For 9 crystals of space group P4/mmm, the maximum atomic spin moment and formation energy were calculated with PBE, using VASP 6.6.1, and the results are collected in the table. The column of mean atomic mass comes from the formula, not from the calculations.

| crystal | max. spin moment of an atom (μB) | mean atomic mass (u) | formation energy (eV/atom) |
|---|---|---|---|
| Mn6GaAuC2 | 3.0 | 62.0 | -0.106 |
| NdY2ClO4 | 2.8 | 52.7 | -3.211 |
| Sc4Mn3Ga16 | 2.2 | 63.5 | -0.357 |
| VGa3Ni12 | 0.3 | 60.3 | -0.296 |
| Lu4Ga16Co3 | 0.0 | 86.6 | -0.469 |
| SmY2ClO4 | 5.0 | 53.5 | -3.127 |
| FeCoNiPt | 2.9 | 92.1 | -0.109 |
| BaFeCO2 | 2.3 | 47.4 | -0.714 |
| MnCu3 | 3.4 | 61.4 | 0.104 |

In the maximum atomic spin moment column, the top value is found for SmY2ClO4 and the bottom value for Lu4Ga16Co3, 5.0 μB and 0.0 μB respectively. In these data the mean atomic mass does not follow the maximum atomic spin moment in any evident way. Averaged over the 4 crystals that contain gallium, the maximum atomic spin moment is 1.4 μB, and over the remaining ones it is 3.3 μB.